A table of point defects in crystals that contain chromium with their density of states near the Fermi level and change in volume per atom

We consider 11 point defects in crystals that contain chromium. Their density of states near the Fermi level and change in volume per atom, given in the table, are results of r2SCAN calculations carried out in VASP 6.6.1.

| crystal | crystal structure | defect | DOS within 0.4 eV of the Fermi level (states/eV per atom) | change in volume (%) |
|---|---|---|---|---|
| CrMoC2 | P6_3/mmc | 25% Co | 0.6 | -0.60 |
| CrW2MoC4 | Pmm2 | 12.5% Re | 0.2 | -0.36 |
| Cr | bcc | 12.5% Ti | 0.6 | 4.55 |
| CrB4 | Pnnm | 12.5% S | 0.3 | 23.72 |
| ThCr2B6 | Immm | 16.7% F | 0.4 | 11.07 |
| Cr2GaC | P6_3/mmc | 12.5% N | 0.9 | 0.07 |
| Cr3Si | Pm-3n | Mn-doped, cell of 32 atoms | 0.7 | -0.20 |
| Nb2CrCo3 | P6_3/mmc | 16.7% Zn | 1.2 | 0.34 |
| TiCrN2 | P4/mmm | Ni-doped, cell of 32 atoms | 0.3 | 0.03 |
| NbCrN | P4/nmm | Ta-doped, cell of 24 atoms | 0.4 | -0.03 |
| CrS2 | Pa-3 | 12.5% Cl | 0.2 | 2.89 |

Among these crystals, CrB4 with 12.5% S has the largest change in volume per atom and CrMoC2 with 25% Co the smallest. No consistent connection between the change in volume per atom and the density of states near the Fermi level can be discerned in these data.